Calculations with AM05 in SIESTA 5.4.2 gave the mean nearest-neighbour distance, density and band gap shown here for 8 crystals of space group P4/nmm. Unlike the other quantities, the mean atomic mass requires no calculation beyond the formula.

```json
[
  {"crystal": "NaMgSb", "mean nearest-neighbour distance (Å)": 3.01, "density (g/cm³)": 3.42, "band gap (eV)": 1.041, "mean atomic mass (u)": 56.4},
  {"crystal": "BaIF", "mean nearest-neighbour distance (Å)": 2.99, "density (g/cm³)": 5.41, "band gap (eV)": 4.227, "mean atomic mass (u)": 94.4},
  {"crystal": "Na2BrCl", "mean nearest-neighbour distance (Å)": 2.86, "density (g/cm³)": 2.65, "band gap (eV)": 4.472, "mean atomic mass (u)": 40.3},
  {"crystal": "NbSiAs", "mean nearest-neighbour distance (Å)": 2.60, "density (g/cm³)": 6.81, "band gap (eV)": 0.000, "mean atomic mass (u)": 65.3},
  {"crystal": "InCu2", "mean nearest-neighbour distance (Å)": 2.56, "density (g/cm³)": 8.69, "band gap (eV)": 0.000, "mean atomic mass (u)": 80.6},
  {"crystal": "MoSiAs", "mean nearest-neighbour distance (Å)": 2.55, "density (g/cm³)": 7.25, "band gap (eV)": 0.000, "mean atomic mass (u)": 66.3},
  {"crystal": "SrZnNF", "mean nearest-neighbour distance (Å)": 2.28, "density (g/cm³)": 5.47, "band gap (eV)": 1.442, "mean atomic mass (u)": 46.5},
  {"crystal": "SrGeN2", "mean nearest-neighbour distance (Å)": 2.05, "density (g/cm³)": 5.52, "band gap (eV)": 0.000, "mean atomic mass (u)": 47.1}
]
```

A larger band gap mostly goes with a lower density in this set. Against the trend, BaIF, although its band gap (4.227 eV) is larger than that of NaMgSb (1.041 eV), has a density of 5.41 g/cm³, which is higher than the 3.42 g/cm³ of NaMgSb. As a rule, AM05 gives band gaps smaller than those measured.